The following table holds results for 9 crystals of space group P6/mmm, namely their mean nearest-neighbour distance and formation energy. These were computed with LDA in Quantum ESPRESSO. Unlike the other columns, the mean atomic mass needs no calculation, since it is fixed by the formula alone.

```
crystal    mean nearest-neighbour distance (Å)  formation energy (eV/atom)  mean atomic mass (u)
RbC8                                    1.6054                      -0.061                 20.17
TiB2                                    1.9343                      -1.151                 23.16
FeSi                                    2.3390                      -0.446                 41.97
K2Zn3TeN2                               2.2770                      -0.281                 53.74
FeGe                                    2.4113                      -0.225                 64.24
BaSi2                                   2.7012                      -0.426                 64.50
ZrCo6Ge6                                2.4045                      -0.430                 67.74
FeSn                                    2.5865                      -0.061                 87.28
FePb                                    2.6744                       0.335                131.52
```

The mean nearest-neighbour distance mostly follows the mean atomic mass, so that a higher mean atomic mass tends to come with a larger mean nearest-neighbour distance. One exception is FeSn compared with BaSi2: its mean atomic mass is higher, 87.28 u against 64.50 u, but its mean nearest-neighbour distance of 2.5865 Å is smaller than the 2.7012 Å of BaSi2. The series FeSi 2.3390 Å, FeGe 2.4113 Å, FeSn 2.5865 Å, FePb 2.6744 Å differs only in one element, taken further down the same group each time. Along it, the mean nearest-neighbour distance increases at every step. The two ends of the mean nearest-neighbour distance column are BaSi2, whose value of 2.7012 Å is the largest, and RbC8, whose value of 1.6054 Å is the smallest.